Volume per atom and density for crystals that contain lithium

The table below gives calculated volume per atom and density for 12 crystals that contain lithium, obtained with LDA as implemented in VASP. Unlike the other columns, the mean atomic mass comes straight from the composition and involves no calculation of the crystal.

```
crystal     structure  volume per atom (Å³)  mean atomic mass (u)  density (g/cm³)
LiY3       Cu3Au type                  26.9                 68.41            4.228
LiBi         P6_3/mmc                  26.3                107.96            6.822
LiPb        CsCl type                  20.4                107.07            8.694
Li5Mg           P-6m2                  19.3                  9.83            0.846
Li5Pb3          Im-3m                  19.1                 82.04            7.121
Li3Mg            Pmm2                  18.8                 11.28            0.995
LiCd3           Fm-3m                  18.1                 86.04            7.902
Li3Au      Cu3Au type                  14.5                 54.45            6.244
Li3TeH          Pm-3m                  13.6                 29.89            3.649
Rb2LiNbF6       Fm-3m                  13.4                 38.48            4.775
K2LiAsF6        Fm-3m                  12.7                 27.40            3.586
LiMo        CsCl type                  12.5                 51.45            6.834
```

Sorting the table by mean atomic mass shows that the density is mostly higher where the mean atomic mass is higher, though not in every case. The trend does not hold for LiY3 and LiMo. Although LiY3 has the higher mean atomic mass of the two (68.41 u versus 51.45 u), its density of 4.228 g/cm³ is lower than that of LiMo (6.834 g/cm³). With 26.9 Å³ per atom against 12.5 Å³, LiY3 is the less dense crystal, even though its atoms are heavier than those of LiMo. Of the crystals listed, Li5Mg has the lowest density (0.846 g/cm³) and LiPb the highest (8.694 g/cm³).

Volumes from LDA tend to be slightly too small, which makes the densities slightly too high.